### Table of volume per atom, density, band gap and formation energy: crystals that contain calcium

Calculated with r2SCAN in the unnamed plane-wave code, the volume per atom, density, band gap and formation energy of 13 crystals that contain calcium are collected in the table below.

| crystal | volume per atom (Å³) | density (g/cm³) | band gap (eV) | formation energy (eV/atom) |
|---|---|---|---|---|
| CaCdBiF (P4/nmm) | 22.77 | 6.9 | 0.64 | -1.769 |
| CaHgSO (P6_3mc) | 19.86 | 6.0 | 1.16 | -1.578 |
| Ca2ZnWO6 (I4/m) | 11.71 | 6.0 | 3.40 | -2.666 |
| Ca3La3CdPb (R-3m) | 32.99 | 5.4 | 0.00 | -0.275 |
| CaRu2O6 (P-31m) | 12.50 | 5.0 | 0.00 | -1.563 |
| Ca2Ni2O5 (P4/mmm) | 11.03 | 4.6 | 0.00 | -1.940 |
| CaZnO2 (P-4m2) | 12.95 | 4.4 | 1.65 | -2.273 |
| CaMg5GeSnO2 (Amm2) | 16.63 | 3.8 | 0.00 | -1.248 |
| SrCaMg2O8 (P-1) | 11.51 | 3.7 | 3.64 | -1.935 |
| SrCa2F6 (P-3m1) | 14.32 | 3.6 | 7.74 | -4.231 |
| CsCaBr3 (P6_3/mmc) | 37.98 | 3.6 | 4.81 | -2.340 |
| CaMgGe (half-Heusler) | 25.73 | 2.9 | 0.95 | -0.584 |
| SrCa2 (C2/c) | 47.36 | 2.0 | 0.00 | 0.014 |

Ca2Ni2O5 and SrCaMg2O8 match closely in formation energy (-1.940 eV/atom, -1.935 eV/atom) yet not in band gap (0.00 eV, 3.64 eV). As the formation energy increases, the band gap mostly decreases. CaMgGe and Ca2Ni2O5 run against this tendency: CaMgGe has the higher formation energy (-0.584 eV/atom against -1.940 eV/atom), yet its band gap is larger, 0.95 eV against 0.00 eV.

Some of these crystals exist only on paper, and calculations of this kind do not show which can be made.